A table of crystals that contain carbon with their shear modulus, transverse speed of sound, bulk modulus and Poisson's ratio

We consider 8 crystals that contain carbon. Their shear modulus, transverse speed of sound, bulk modulus and Poisson's ratio, given in the table, are results of HISS calculations carried out in the unnamed plane-wave code.

| crystal | shear modulus (GPa) | transverse speed of sound (km/s) | bulk modulus (GPa) | Poisson's ratio |
|---|---|---|---|---|
| ZrTa2SiC4 (P3m1) | 71 | 2.939 | 199.0 | 0.34 |
| HfTa2SiC4 (P3m1) | 76 | 2.825 | 204.2 | 0.33 |
| Y2C3N6 (C2/m) | 50 | 3.753 | 112.9 | 0.31 |
| Y2C (R-3m) | 44 | 3.091 | 73.1 | 0.25 |
| Lu2C (R-3m) | 54 | 2.381 | 81.7 | 0.23 |
| TaV3C4 (Pm-3m) | 262 | 5.531 | 358.8 | 0.21 |
| Ti2VC3 (Immm) | 237 | 6.628 | 316.8 | 0.20 |
| HfTi2C3 (Immm) | 211 | 5.151 | 273.3 | 0.19 |

In most cases, the crystals whose transverse speed of sound is higher are also those whose bulk modulus is higher. The tendency does not hold in every case. Compare Y2C3N6 and HfTa2SiC4: the former has the higher transverse speed of sound (3.753 km/s against 2.825 km/s), but its bulk modulus is lower (112.9 GPa against 204.2 GPa).